Calculated density of states near the Fermi level and change in volume per atom of point defects in crystals that contain carbon

Using PBEsol in VASP, we calculate the density of states near the Fermi level and change in volume per atom for each of 15 point defects in crystals that contain carbon. The table shows the values.

```
crystal,crystal structure,defect,DOS within 0.4 eV of the Fermi level (states/eV per atom),change in volume (%)
TiTa2AlC2,P3m1,8.33% Nb,0.335,0.04
Si2GeC,R3m,7.14% Sb,0.156,6.69
Zr3CN2,P-6m2,"P-doped, cell of 36 atoms",0.277,2.13
In2Fe2SeC,P4mm,"S-doped, cell of 24 atoms",0.571,-1.00
Si4Ge3C,R3m,6.25% In,0.137,1.79
TaNbC,P3m1,"Sc-doped, cell of 27 atoms",0.436,0.58
TaNbCN,R3m,25% O,0.323,0.88
VAlC2,P3m1,"Ti-doped, +2% biaxial strain in the (0001) plane, cell of 32 atoms",0.321,0.62
TiTa3NbC5,R3m,16.7% Pb,0.276,5.41
HfTa2C3,P-3m1,"B-doped, cell of 24 atoms",0.274,0.76
SrFeCO2,P4/mmm,16.7% N,0.434,-0.67
TiTa2C3,I4/mmm,"Nb-doped, cell of 30 atoms",0.307,0.60
TiNbC2,R-3m,"V-doped, cell of 28 atoms",0.337,-0.79
ZrNb5CN5,P3m1,20% O,0.281,0.50
Zr2InC,P6_3/mmc,"N-doped, cell of 32 atoms",0.325,-0.64
```

Si2GeC with 7.14% Sb has the largest change in volume per atom in the table, 6.69 %, and S-doped In2Fe2SeC has the smallest change in volume per atom, −1.00 %. Sorting the rows by change in volume per atom shows that the density of states near the Fermi level mostly drops along the way, so a larger change in volume per atom tends to mean a lower density of states near the Fermi level. The tendency does not hold for Sc-doped TaNbC and N-doped Zr2InC. Although Sc-doped TaNbC has the larger change in volume per atom of the two, 0.58 % against −0.64 %, its density of states near the Fermi level of 0.436 states/eV per atom is higher than the 0.325 states/eV per atom of N-doped Zr2InC.